Here are 8 crystals with the rock-salt structure together with their band gaps. These values are calculated, not measured: the method is WC, and the program is FLEUR. All crystal structures were first relaxed with PBE, and the calculations were then done on those structures. The mean atomic mass is not a result of the calculations. It follows directly from the chemical formula.

```
crystal,band gap (eV),mean atomic mass (u)
CaS,2.262,36
SrS,2.395,60
BaS,2.127,85
CdSe,0.000,96
PdSb,0.000,114
PbSe,0.342,143
YBi,0.000,149
LuBi,0.000,192
```

The series CaS 2.262 eV, SrS 2.395 eV, BaS 2.127 eV changes only one element, moving down a group, but the band gap neither rises nor falls throughout. In most rows, the band gap is smaller when the mean atomic mass is higher. This is a tendency rather than a strict rule. A departure from this is found for PbSe and CdSe. Although the mean atomic mass of PbSe is higher (143 u versus 96 u), its band gap is larger (0.342 eV versus 0.000 eV). Among the crystals, 3 contain sulfur. Their band gap averages 2.261 eV, and that of the other crystals averages 0.068 eV.